Computed distance to the site's neighbours and change in volume per atom of point defects in crystals that contain selenium

This table holds distance to the site's neighbours and change in volume per atom of 16 point defects in crystals that contain selenium. None of it is measured. I calculated everything with PET-OMat-S in UPET.

```json
[
  {"crystal": "Bi2SeO2", "crystal structure": "I4/mmm", "defect": "Ta-doped, cell of 25 atoms", "mean distance to neighbours (Å)": 1.9500, "change in volume (%)": 4.945},
  {"crystal": "Be4Se3S", "crystal structure": "P-43m", "defect": "As-doped, cell of 32 atoms", "mean distance to neighbours (Å)": 2.2050, "change in volume (%)": 1.472},
  {"crystal": "Cu3PSe4", "crystal structure": "Pmn2_1", "defect": "Si-doped, cell of 32 atoms", "mean distance to neighbours (Å)": 2.3190, "change in volume (%)": 0.039},
  {"crystal": "Zn5CdSe2S4", "crystal structure": "P3m1", "defect": "P-doped, cell of 36 atoms", "mean distance to neighbours (Å)": 2.3479, "change in volume (%)": -0.730},
  {"crystal": "Zn2SeS", "crystal structure": "P3m1", "defect": "Fe-doped, cell of 32 atoms", "mean distance to neighbours (Å)": 2.3932, "change in volume (%)": -0.248},
  {"crystal": "Ag8SnSe6", "crystal structure": "Pmn2_1", "defect": "Co-doped, cell of 30 atoms", "mean distance to neighbours (Å)": 2.4309, "change in volume (%)": -1.849},
  {"crystal": "Zn3HgSeS3", "crystal structure": "P3m1", "defect": "Li-doped, cell of 32 atoms", "mean distance to neighbours (Å)": 2.4331, "change in volume (%)": -2.487},
  {"crystal": "KNi2Se2", "crystal structure": "I4/mmm", "defect": "Mn-doped, cell of 25 atoms", "mean distance to neighbours (Å)": 2.4503, "change in volume (%)": 1.537},
  {"crystal": "InHgAsSe", "crystal structure": "R3m", "defect": "Ti-doped, cell of 28 atoms", "mean distance to neighbours (Å)": 2.4996, "change in volume (%)": -1.019},
  {"crystal": "MnZnSe2", "crystal structure": "R3m", "defect": "25% Cr", "mean distance to neighbours (Å)": 2.5212, "change in volume (%)": -0.940},
  {"crystal": "Cd2SeS", "crystal structure": "R3m", "defect": "14.3% As, +0.5% biaxial strain in the (0001) plane", "mean distance to neighbours (Å)": 2.5806, "change in volume (%)": 0.251},
  {"crystal": "GaInCu2Se4", "crystal structure": "I-4", "defect": "Hg-doped, cell of 32 atoms", "mean distance to neighbours (Å)": 2.6707, "change in volume (%)": 1.312},
  {"crystal": "InCuSe2", "crystal structure": "I-42d", "defect": "25% Sn", "mean distance to neighbours (Å)": 2.7492, "change in volume (%)": 1.541},
  {"crystal": "MgZnCd2Se4", "crystal structure": "Cm", "defect": "Bi-doped, cell of 32 atoms", "mean distance to neighbours (Å)": 2.8450, "change in volume (%)": 1.917},
  {"crystal": "Pb3Se2S", "crystal structure": "Immm", "defect": "Li-doped, cell of 30 atoms", "mean distance to neighbours (Å)": 3.0018, "change in volume (%)": -1.801},
  {"crystal": "Sn2PbSe2S", "crystal structure": "P3m1", "defect": "In-doped, cell of 24 atoms", "mean distance to neighbours (Å)": 3.0478, "change in volume (%)": -1.042}
]
```

Of all entries, In-doped Sn2PbSe2S has the largest distance to the site's neighbours (3.0478 Å) and Ta-doped Bi2SeO2 the smallest (1.9500 Å). There is no obvious link between the change in volume per atom and the distance to the site's neighbours in these data.